# Results for point defects in crystals that contain gallium: density of states near the Fermi level and defect formation energy

We calculated density of states near the Fermi level and defect formation energy for 10 point defects in crystals that contain gallium with PBEsol in VASP 6.6.1, and the results are collected in the table below.

```
crystal     crystal structure                                                                   defect  DOS within 0.4 eV of the Fermi level (states/eV per atom)  defect formation energy (eV)
AlGaSbP                   R3m  Ga vacancy, −2.25% biaxial strain in the (0001) plane, cell of 27 atoms                                                       0.23                          2.02
GaP                 rock salt                                             Ga vacancy, cell of 31 atoms                                                       0.46                          1.72
Ga2Cu                  P4/mmm                                        Ga interstitial, cell of 25 atoms                                                       0.27                          1.52
GaIn2Te2Se               P3m1                                             Se vacancy, cell of 23 atoms                                                       0.36                          1.40
LaMgGa                  P-62m                                      Mg-on-La antisite, cell of 27 atoms                                                       0.51                          1.08
Al2GaAs3                 C2/m                                      As-on-Al antisite, cell of 30 atoms                                                       0.43                          0.70
Ga5Pd                  I4/mcm                                         N interstitial, cell of 25 atoms                                                       0.25                          0.62
LiGa2Pd               Heusler                                             Li vacancy, cell of 31 atoms                                                       0.24                          0.61
Ti6Al5Ga                 C2/m                        Ga-on-Al antisite (site 1 of 3), cell of 36 atoms                                                       0.85                         -0.23
Ga2PN                     R3m                                        N-on-P antisite, cell of 28 atoms                                                       0.06                         -0.71
```

We could not find any clear link between density of states near the Fermi level and defect formation energy in these results. The highest defect formation energy in the table belongs to the Ga vacancy in AlGaSbP, at 2.02 eV, and the lowest to the N-on-P antisite in Ga2PN, at -0.71 eV.

Defect energies are for neutral defects, with atoms exchanged with the pure elements.